# Calculated maximum instantaneous d-shell moment and band gap of crystals that contain zirconium

We calculate maximum instantaneous d-shell moment and band gap for 8 crystals that contain zirconium with PBEsol+DMFT, using w2dynamics, and list them below. The geometries are those relaxed beforehand with HSE06. The DMFT results are for the paramagnetic state at 600 K. The calculations do not produce the mean atomic mass. The formula determines it.

```
crystal,max. instantaneous moment of a d shell (μB),mean atomic mass (u),band gap (eV)
Zr3TiO8 (I-42m),1.19,37,4.84
MgZrTiO5 (Cmc2_1),1.17,30,4.51
ZrNiO3 (R-3),1.92,40,4.50
ZrCoO3 (R-3),2.90,40,3.64
Zr4PdPt3Ge4 (P-43m),0.84,112,0.95
ZrNiGe (half-Heusler),1.01,74,0.63
ZrMnIrSi (F-43m),1.74,92,0.34
ZrMnIrGe (F-43m),1.84,103,0.00
```

The band gap is largest for Zr3TiO8, at 4.84 eV, and smallest for ZrMnIrGe, at 0.00 eV. Sorting by band gap roughly reverses the order by mean atomic mass: the larger the band gap, the lower the mean atomic mass, on the whole. Compare Zr4PdPt3Ge4 with ZrMnIrSi: the band gap of Zr4PdPt3Ge4 is larger at 0.95 eV (against 0.34 eV), but its mean atomic mass of 112 u is higher than the 92 u of ZrMnIrSi. Averaged over the 4 crystals that contain oxygen, the band gap is 4.37 eV. The others average 0.48 eV.